### Elastic constant C11 and formation energy of crystals of two elements

Here we have 7 crystals of two elements. For each one, the elastic constant C11 and formation energy were calculated with PBEsol in the unnamed plane-wave code.

```
crystal	structure	C11 (GPa)	formation energy (eV/atom)
AlPd7	Fm-3m	248	-0.33
Be2C	antifluorite	581	-0.27
NiPd	P4/mmm	322	0.04
V2W	cubic Laves	393	-0.05
Ta3Pd2	I4/mmm	264	-0.31
LiAg2	CdI2 type	143	-0.11
In3Te4	Fd-3m	44	-0.20
```

NiPd has the highest formation energy here, 0.04 eV/atom. AlPd7 has the lowest, -0.33 eV/atom. Sorting by elastic constant C11 does not sort the formation energy. The two look unrelated in this set of crystals.